Here we look at 10 crystals that contain oxygen. Their band gaps were calculated with PBE0, using PySCF 2.15.1, and are collected in the table. The structures were not relaxed with the same method: that step was done earlier with PBEsol. Unlike the other columns, the mean atomic mass comes straight from the formula and not from the calculations.

```
crystal,band gap (eV),mean atomic mass (u)
Ag2O (Pn-3m),1.7,77
InCuO2 (P6_3/mmc),2.0,53
RbKSn2O3 (R-3m),2.4,59
Cu2O (Pn-3m),2.6,48
SnO2 (rutile),3.1,50
Rb2O (antifluorite),3.7,62
HfGeO4 (Cmmm),3.9,53
GeO2 (rutile),4.0,35
ZrSiO4 (F-43m),7.3,31
SiO2 (rutile),8.1,20
```

If we order the crystals by mean atomic mass, the band gap mostly falls along the list. Check Rb2O and InCuO2 for yourself. Rb2O has the higher mean atomic mass (62 u, against 53 u for InCuO2), yet its band gap (3.7 eV) is larger than that of InCuO2 (2.0 eV).